Here we give the density and volume per atom for 12 crystals with the Heusler structure that contain rhodium. These are calculated values, obtained with PET-OMat-S in UPET 0.3.1. The mean atomic mass depends only on the formula, so it is not a result of the calculations.

| crystal | density (g/cm³) | mean atomic mass (u) | volume per atom (Å³) |
|---|---|---|---|
| Mn2CoRh | 8.77 | 67.9 | 12.858 |
| Fe2CoRh | 8.98 | 68.4 | 12.645 |
| MnRh2Si | 8.99 | 72.2 | 13.339 |
| MnRh2Ge | 9.89 | 83.3 | 13.990 |
| MnGaRh2 | 9.93 | 82.6 | 13.823 |
| VRh2Sn | 9.97 | 93.9 | 15.627 |
| MnRh2Sn | 10.12 | 94.9 | 15.571 |
| Al2RhIr | 10.64 | 87.3 | 13.616 |
| NiRh2Sn | 10.74 | 95.8 | 14.815 |
| CdRh2Sn | 10.75 | 109.2 | 16.876 |
| CuRh2Sn | 10.75 | 97.0 | 14.980 |
| LuMnRh2 | 11.10 | 108.9 | 16.294 |

CdRh2Sn has the largest volume per atom in the set, at 16.876 Å³, while the smallest volume per atom belongs to Fe2CoRh, at 12.645 Å³. On the whole, the higher the mean atomic mass, the larger the volume per atom. The rule does not hold for every pair. Although NiRh2Sn has the higher mean atomic mass (95.8 u, compared with 93.9 u for VRh2Sn), its volume per atom of 14.815 Å³ is smaller than the 15.627 Å³ of VRh2Sn.